# Density and lattice parameter a for a set of crystals of space group P-42m: calculated values

The table below lists the density and lattice parameter a of 9 crystals of space group P-42m, calculated with SevenNet-0+D3(BJ) in SevenNet 0.13.0. The mean atomic mass requires no calculation of the crystal, as it is fixed by the chemical formula.

| crystal | density (g/cm³) | mean atomic mass (u) | a (Å) |
|---|---|---|---|
| Zr3HfSe8 | 6.492 | 90.33 | 6.52 |
| ZrHf3Se8 | 7.590 | 104.87 | 6.48 |
| ZrHf3S8 | 6.135 | 73.60 | 6.18 |
| LaScAl4Bi2O12 | 7.166 | 45.09 | 5.26 |
| Zr3HfO8 | 7.073 | 48.35 | 5.11 |
| Y2GaInN4 | 5.450 | 52.30 | 5.10 |
| ZrHf3O8 | 9.383 | 62.89 | 5.07 |
| Al2GaInN4 | 5.112 | 36.82 | 4.56 |
| ScAl2GaN4 | 4.008 | 28.08 | 4.51 |

The lattice parameter a ranges from 4.51 Å for ScAl2GaN4 to 6.52 Å for Zr3HfSe8. Crystals with a larger lattice parameter a tend to have a higher mean atomic mass as well, although the relation is not strict. Not every pair follows the trend, however. LaScAl4Bi2O12 has a larger lattice parameter a than ZrHf3O8, with 5.26 Å compared with 5.07 Å, but its mean atomic mass of 45.09 u is lower than the 62.89 u of ZrHf3O8. Dividing the table into the 3 crystals that contain gallium and the remainder gives mean lattice parameters a of 4.72 Å and 5.77 Å, respectively.